The following 14 crystals that contain indium were calculated with LDA, using CP2K. For each crystal the table shows the minimum optical phonon frequency and volume per atom.

```
crystal,structure,min. optical phonon at Γ (cm⁻¹),volume per atom (Å³)
GaIn3Se4,P3m1,15,27.217
InTe,P-6m2,18,34.255
Ga3InTe2Se2,P3m1,19,27.624
GaInSeS,P3m1,20,24.208
In2BSb3,I-4m2,34,27.739
In4BAsP4,Imm2,40,22.264
In4Sb3P,P-43m,42,31.355
AlIn4AsP4,Imm2,48,24.328
InBSb2,P-4m2,49,24.825
GaInSbN,P3m1,53,20.982
In2S3,R-3c,62,21.548
In2Cu,I4/mcm,74,18.671
AlIn2AsN2,Imm2,103,16.794
InAlN2,R-3m,188,10.241
```

The volume per atom is largest for InTe (34.255 Å³) and smallest for InAlN2 (10.241 Å³). The minimum optical phonon frequency and the volume per atom tend to move in opposite directions here: a higher minimum optical phonon frequency usually comes with a smaller volume per atom. In4Sb3P and GaIn3Se4 go against this trend. In4Sb3P has the higher minimum optical phonon frequency of the two (42 cm⁻¹ against 15 cm⁻¹), yet its volume per atom (31.355 Å³) is larger than that of GaIn3Se4 (27.217 Å³). Averaged over the 3 crystals that contain nitrogen, the volume per atom is 16.006 Å³. For the remaining crystals the mean is 25.821 Å³. One should expect slightly too small volumes from LDA, and therefore slightly too high densities.